**Transverse speed of sound, lattice parameter a, band gap and elastic constant C44 in a set of crystals of space group I-42m that contain arsenic**

Listed below are 10 crystals of space group I-42m that contain arsenic together with their transverse speed of sound, lattice parameter a, band gap and elastic constant C44, each obtained from a PBEsol calculation in VASP.

| crystal | transverse speed of sound (km/s) | a (Å) | band gap (eV) | C44 (GPa) |
|---|---|---|---|---|
| GaAl3As4 | 3.137 | 5.678 | 1.350 | 51.96 |
| Al4SbAs2P | 3.233 | 5.753 | 1.076 | 48.98 |
| AlGa2InAs4 | 2.718 | 5.768 | 0.470 | 47.72 |
| Ga4SbAs2P | 2.841 | 5.722 | 0.464 | 53.40 |
| Ga2CdSiAs4 | 2.697 | 5.765 | 0.343 | 49.27 |
| Ga4SbAs3 | 2.703 | 5.778 | 0.172 | 49.88 |
| AlIn3As4 | 2.380 | 5.983 | 0.159 | 39.01 |
| In2CdSnAs4 | 2.118 | 6.102 | 0.000 | 33.93 |
| Ga4Sb2AsP | 2.650 | 5.829 | 0.000 | 46.12 |
| In4SbAs2P | 2.176 | 6.152 | 0.000 | 34.60 |

Moving down the group within the series Al4SbAs2P 1.076 eV, Ga4SbAs2P 0.464 eV, In4SbAs2P 0.000 eV, the band gap goes down each time. There is a general tendency for the transverse speed of sound to be higher where the band gap is larger, although the pattern is not strict. One departure from the trend involves GaAl3As4 and Al4SbAs2P. The band gap is 1.350 eV for GaAl3As4 and 1.076 eV for Al4SbAs2P, whereas the transverse speed of sound is 3.137 km/s and 3.233 km/s respectively, so the transverse speed of sound of GaAl3As4 is lower despite its larger band gap. Averaged over the 4 crystals that contain aluminium, the band gap is 0.764 eV. For the remaining crystals the average is 0.163 eV.